We ran PBE calculations in CP2K on 11 films that contain scandium and collected their ionisation energy, electron affinity and minimum direct gap in the table below. Keep in mind that the geometries were taken from a PBEsol relaxation done beforehand.

```
crystal          crystal structure                    film  ionisation energy (eV)  electron affinity (eV)  minimum direct gap (eV)
YScAl2N4(11-20)               R-3m                   7.8 Å                     3.4                   2.610                    1.006
ScAlN2(11-20)                    –  8 Å, Al at the surface                     3.7                   2.952                    0.884
Sc3InN4(11-20)                R-3m                   8.0 Å                     3.7                   3.184                    0.586
Sc2AlGaN4(110)              P4/mmm                   6.5 Å                     3.8                   3.491                    0.297
YSc4N5(100)                   C2/m                  18.6 Å                     3.8                   3.580                    0.288
Sc2InN3(100)                  C2/m                  14.4 Å                     4.1                   3.782                    0.332
ScAuSn(110)           half-Heusler                   4.5 Å                     4.1                   3.792                    0.345
ScInN2(11-20)                 P3m1                   5.3 Å                     4.4                   3.440                    1.206
ScAlGaN3(11-20)               P3m1                   4.8 Å                     4.5                   3.056                    1.475
ScAlMgO4(11-20)                R3m                   6.5 Å                     5.8                   2.034                    3.768
ScAlO3(11-20)                  R3c                  10.1 Å                     6.8                   2.873                    3.885
```

The electron affinity and the minimum direct gap mostly move in opposite directions here, with a few crystals out of step. Take ScAuSn(110) (electron affinity 3.792 eV, minimum direct gap 0.345 eV) and Sc2AlGaN4(110) (electron affinity 3.491 eV, minimum direct gap 0.297 eV). The first has the larger electron affinity, but its minimum direct gap is larger, which goes against the trend. ScInN2(11-20) and ScAlN2(11-20) are another exception: ScInN2(11-20) has the larger electron affinity (3.440 eV against 2.952 eV), yet its minimum direct gap is larger (1.206 eV against 0.884 eV). No crystal in the table has a minimum direct gap above that of ScAlO3(11-20) (3.885 eV) or below that of YSc4N5(100) (0.288 eV). The 8 crystals that contain nitrogen have a mean minimum direct gap of 0.759 eV. The others average 2.666 eV.